The table lists 10 crystals of space group P2 with their density and mean nearest-neighbour distance, calculated with PET-OMAD-S in UPET 0.3.1. The formula alone fixes the mean atomic mass, so this column is not a calculated result.

| crystal | density (g/cm³) | mean atomic mass (u) | mean nearest-neighbour distance (Å) |
|---|---|---|---|
| Ta3Mo3C4N2 | 11.9 | 75.6 | 2.1905 |
| Hf3WSi5Ge3 | 9.5 | 89.8 | 2.6228 |
| MgZnW2O8 | 7.4 | 48.8 | 1.8782 |
| Zr3WSi5Ge3 | 7.1 | 68.0 | 2.6400 |
| Ti3WSi5Ge3 | 6.7 | 57.1 | 2.5452 |
| ZrTiWSi6 | 6.3 | 54.6 | 2.5513 |
| HfTi3O8 | 5.9 | 37.5 | 1.8878 |
| Zr2HfTiO8 | 5.6 | 44.7 | 1.9998 |
| Al2Ga2AsPN2 | 4.4 | 40.9 | 2.0794 |
| HfSiO4 | 4.0 | 45.1 | 1.7070 |

Crystals with a higher mean atomic mass mostly have a higher density as well. HfSiO4 and HfTi3O8 go against this tendency: HfSiO4 has the higher mean atomic mass (45.1 u against 37.5 u), yet its density, 4.0 g/cm³, is lower than that of HfTi3O8, 5.9 g/cm³.

More room per atom makes HfSiO4 less dense than HfTi3O8. The volume per atom is 18.5 Å³ for HfSiO4 and 10.6 Å³ for HfTi3O8, and this more than offsets the higher mean atomic mass of HfSiO4. Replacing one element by the next one down its group raises the density each time: Ti3WSi5Ge3 6.7 g/cm³, Zr3WSi5Ge3 7.1 g/cm³, Hf3WSi5Ge3 9.5 g/cm³.